The following table holds the distance to the site's neighbours and change in volume per atom of 10 point defects in crystals that contain copper. All values come from calculations with PBEsol in GPAW.

```
crystal     crystal structure                      defect  mean distance to neighbours (Å)  change in volume (%)
Al4NiCu3               P4/mmm                      25% In                           2.8764                   6.7
Ti2AlCu                  Cmmm                      25% Zr                           2.8048                   5.2
Cu                        fcc  Pb-doped, cell of 27 atoms                           2.6462                   4.3
Ca2CuGe                  Amm2                      25% Cd                           2.6900                   3.2
Al4CoCu2Ir               P4mm                      25% Ge                           2.6688                   2.9
CdCuSe2                   R3m                    12.5% Cl                           2.5785                   1.2
Al2Cu               CdI2 type                    5.56% Zn                           2.7470                  -0.4
SrCu2As2                P-3m1                     8.33% S                           2.4041                  -0.8
Cu2HgSnS4               I-42m  Al-doped, cell of 32 atoms                           2.2811                  -1.9
CdCu2SnTe4              I-42m                     12.5% S                           2.4160                  -4.0
```

In most cases a larger distance to the site's neighbours comes with a larger change in volume per atom. A comparison of Al2Cu with 5.56% Zn and Pb-doped Cu runs against this tendency. Al2Cu with 5.56% Zn has the larger distance to the site's neighbours of the two (2.7470 Å against 2.6462 Å), while its change in volume per atom (-0.4 %) is smaller than that of Pb-doped Cu (4.3 %). The mean distance to the site's neighbours is 2.7742 Å among the 4 crystals that contain aluminium and 2.5027 Å among the others. The distance to the site's neighbours spans from 2.2811 Å for Al-doped Cu2HgSnS4 to 2.8764 Å for Al4NiCu3 with 25% In.